The volume per atom, formation energy and density in the following table are calculated values. They were obtained with PBEsol in VASP 6.6.1 for 9 crystals that contain calcium. The mean atomic mass in the table is not a result of the calculations. It follows directly from the chemical formula.

| crystal | structure | volume per atom (Å³) | formation energy (eV/atom) | density (g/cm³) | mean atomic mass (u) |
|---|---|---|---|---|---|
| BaCaRuO4 | I4mm | 13.637 | -2.13 | 5.957 | 49 |
| CaAl2Ga2 | Imm2 | 20.025 | -0.30 | 3.872 | 47 |
| Ca2Mg4Se3S3 | P2/c | 20.402 | -1.60 | 3.462 | 43 |
| Ca2AsH | P4/mmm | 21.298 | -0.92 | 3.042 | 39 |
| CaAgAs | P6_3/mmc | 21.688 | -0.76 | 5.688 | 74 |
| Ba3CaSi8 | Cmmm | 23.524 | -0.36 | 3.981 | 56 |
| Ca2MgZnI2N2 | Cmm2 | 24.204 | -0.81 | 3.873 | 56 |
| Ca2ZrHfTe6 | P2_1/c | 29.680 | -1.08 | 6.241 | 112 |
| RbCaInP2 | P-4m2 | 33.267 | -0.53 | 3.018 | 60 |

As a tendency, a crystal with a larger volume per atom also has a higher mean atomic mass. One exception is Ca2AsH, whose volume per atom of 21.298 Å³ is larger than the 13.637 Å³ of BaCaRuO4, whilst its mean atomic mass, 39 u, is lower than 49 u.

The largest volume per atom in the table belongs to RbCaInP2 and the smallest volume per atom to BaCaRuO4. Compare Ca2AsH and CaAgAs. Their volume per atom is almost equal, at 21.298 Å³ and 21.688 Å³, while the mean atomic mass is 39 u for Ca2AsH and 74 u for CaAgAs.